Crystals that contain niobium: densities of states near the Fermi level

I calculated the densities of states near the Fermi level of 13 crystals that contain niobium with LDA (VWN), running FLEUR MaX-R8.1, and set out the values in the table below. The crystal structures used here had previously been relaxed with PBEsol. Note that only the mean atomic mass is not calculated here: it is determined by the formula.

| crystal | structure | DOS within 0.2 eV of the Fermi level (states/eV per atom) | mean atomic mass (u) |
|---|---|---|---|
| NbSiC2 | R3m | 0.457 | 36.3 |
| Ti3NbSi4 | Pmmm | 0.590 | 43.6 |
| TiNbSi2Ge2 | C2 | 0.279 | 57.0 |
| Nb2CN | P-3m1 | 0.423 | 53.0 |
| NbV2Si6 | C222 | 0.490 | 40.4 |
| Ti3Nb2N5 | Immm | 0.446 | 39.9 |
| NbCo6W | P-6m2 | 0.964 | 78.8 |
| NbN | WC type | 0.123 | 53.5 |
| Nb4N3 | I4/mmm | 0.403 | 59.1 |
| TaNbMn4 | F-43m | 1.712 | 82.3 |
| Hf2TaNbSi4 | Pmmm | 0.477 | 92.9 |
| NbCd3 | Cu3Au type | 0.411 | 107.5 |
| TiNbAl3RhRu4 | Amm2 | 0.403 | 72.9 |

I have looked for a pattern linking mean atomic mass and density of states near the Fermi level in these data and found none that is clear.